For 8 crystals of space group R3 that contain tellurium, the table gives the density and lattice parameter a as calculated with PBE+D3(BJ) in VASP. Unlike the other columns, the mean atomic mass is taken from the formula, not from the calculations.

```
crystal	mean atomic mass (u)	density (g/cm³)	a (Å)
Ni3P3TeCl3	50.30	4.254	5.8186
MgTeO	55.97	5.527	8.2429
Cr2SiGeTe6	97.03	6.098	6.7907
VRhGe2Te6	106.47	6.840	6.8715
ZrHfTiTe6	120.35	7.293	6.6250
Hf3TeSe5	117.55	7.751	6.4865
Pt3TeSe5	123.08	9.947	6.6169
Pt3Te5Se	144.69	10.253	6.9378
```

A higher density is, for the most part, accompanied by a higher mean atomic mass. Compare Hf3TeSe5 and ZrHfTiTe6: the first has the higher density, 7.751 g/cm³ against 7.293 g/cm³, but its mean atomic mass is lower, 117.55 u against 120.35 u. That ZrHfTiTe6 is less dense than Hf3TeSe5 although its atoms are heavier is explained by the space they occupy. Each atom of ZrHfTiTe6 takes 27.4 Å³, each atom of Hf3TeSe5 only 25.2 Å³. No crystal here exceeds Pt3Te5Se in density, and none falls below Ni3P3TeCl3.